**Silicon vacancies: maximum shift of a host atom and outward shift of the neighbours**

UPET calculations with PET-OMat-S provided the maximum shift of a host atom and outward shift of the neighbours of the 16 silicon vacancies in the table.

```json
[
  {"crystal": "ZrSi5C6", "crystal structure": "R3", "defect": "Si vacancy (site 3 of 3), cell of 23 atoms", "max. shift of a host atom (Å)": 0.21, "mean outward shift of neighbours (Å)": 0.125},
  {"crystal": "Si5C3", "crystal structure": "P-43m", "defect": "Si vacancy (next to 4 Si), cell of 31 atoms", "max. shift of a host atom (Å)": 0.21, "mean outward shift of neighbours (Å)": -0.211},
  {"crystal": "TiIrSi2", "crystal structure": "Pmc2_1", "defect": "Si vacancy (next to 4 Ir, 2 Si and 3 Ti), cell of 31 atoms", "max. shift of a host atom (Å)": 0.43, "mean outward shift of neighbours (Å)": -0.066},
  {"crystal": "Si5SnC6", "crystal structure": "P3m1", "defect": "Si vacancy (site 2 of 5), cell of 35 atoms", "max. shift of a host atom (Å)": 0.37, "mean outward shift of neighbours (Å)": 0.325},
  {"crystal": "VSi2", "crystal structure": "P6_422", "defect": "Si vacancy, cell of 26 atoms", "max. shift of a host atom (Å)": 0.16, "mean outward shift of neighbours (Å)": -0.019},
  {"crystal": "SiC4", "crystal structure": "R-3m", "defect": "Si vacancy, cell of 69 atoms", "max. shift of a host atom (Å)": 0.28, "mean outward shift of neighbours (Å)": -0.127},
  {"crystal": "NbSi2", "crystal structure": "P6_222", "defect": "Si vacancy, cell of 26 atoms", "max. shift of a host atom (Å)": 0.12, "mean outward shift of neighbours (Å)": -0.020},
  {"crystal": "SiGe2", "crystal structure": "Pmn2_1", "defect": "Si vacancy (site 1 of 2), cell of 23 atoms", "max. shift of a host atom (Å)": 0.42, "mean outward shift of neighbours (Å)": -0.185},
  {"crystal": "Si7Ge4C", "crystal structure": "Cm", "defect": "Si vacancy (site 3 of 7), cell of 35 atoms", "max. shift of a host atom (Å)": 0.65, "mean outward shift of neighbours (Å)": 0.162},
  {"crystal": "NiSi2", "crystal structure": "I4/mmm", "defect": "Si vacancy, −0.75% biaxial strain in the (001) plane, cell of 23 atoms", "max. shift of a host atom (Å)": 0.07, "mean outward shift of neighbours (Å)": 0.035},
  {"crystal": "NbWMoSi6", "crystal structure": "Fmm2", "defect": "Si vacancy (next to 3 Mo, 1 Nb, 5 Si and 1 W), cell of 26 atoms", "max. shift of a host atom (Å)": 0.09, "mean outward shift of neighbours (Å)": 0.009},
  {"crystal": "VWMo2Si8", "crystal structure": "I-4m2", "defect": "Si vacancy (next to 2 Mo, 5 Si, 2 V and 1 W), cell of 23 atoms", "max. shift of a host atom (Å)": 0.10, "mean outward shift of neighbours (Å)": -0.007},
  {"crystal": "Si2GeO6", "crystal structure": "C2", "defect": "Si vacancy, cell of 35 atoms", "max. shift of a host atom (Å)": 0.53, "mean outward shift of neighbours (Å)": -0.061},
  {"crystal": "TiSi2", "crystal structure": "Cmcm", "defect": "Si vacancy (8-fold site), cell of 29 atoms", "max. shift of a host atom (Å)": 0.11, "mean outward shift of neighbours (Å)": -0.025},
  {"crystal": "Si4GeC3", "crystal structure": "P-4m2", "defect": "Si vacancy (next to 4 C), cell of 31 atoms", "max. shift of a host atom (Å)": 0.18, "mean outward shift of neighbours (Å)": 0.182},
  {"crystal": "CaZrCo4Si4", "crystal structure": "C2/m", "defect": "Si vacancy (site 1 of 2), cell of 29 atoms", "max. shift of a host atom (Å)": 0.13, "mean outward shift of neighbours (Å)": -0.049}
]
```

Among the crystals listed, the outward shift of the neighbours gives no clear indication of the maximum shift of a host atom.